The table below lists the work function and density of states near the Fermi level of 10 films with (11-20) faces, all calculated with PBEsol in VASP 6.6.1.

| crystal | crystal structure | film | work function (eV) | DOS within 0.2 eV of the Fermi level (states/eV per atom) |
|---|---|---|---|---|
| SrAlGa(11-20) | P-6m2 | 8.7 Å | 3.61 | 0.763 |
| NiPdSi(11-20) | P3m1 | 4.0 Å | 4.69 | 0.856 |
| SrGaCu2(11-20) | R-3m | 6.3 Å | 3.51 | 0.629 |
| Hf3Nb2W5C5(11-20) | – | 8 Å, Nb at the surface | 3.77 | 0.611 |
| PdTe2(11-20) | CdI2 type | 4.0 Å | 4.25 | 0.554 |
| Ca3Al5Cd2Si5(11-20) | – | 10 Å, Cd at the surface | 4.66 | 0.481 |
| Mn2NiAuSb2(11-20) | R3m | 8.6 Å | 4.42 | 0.442 |
| Ti2AlC(11-20) | P6_3/mmc | 7.6 Å | 3.23 | 0.806 |
| Hf3Ta2W5C5(11-20) | – | 8 Å, Ta at the surface | 3.93 | 0.593 |
| AlNiCu2(11-20) | R-3m | 3.9 Å | 4.58 | 0.889 |

There is no clear trend linking work function and density of states near the Fermi level among the entries here. With a work function of 4.69 eV for NiPdSi(11-20) and 4.66 eV for Ca3Al5Cd2Si5(11-20), the two are close in that respect, yet the density of states near the Fermi level is quite different (0.856 states/eV per atom versus 0.481 states/eV per atom). The density of states near the Fermi level ranges from 0.442 states/eV per atom for Mn2NiAuSb2(11-20) up to 0.889 states/eV per atom for AlNiCu2(11-20).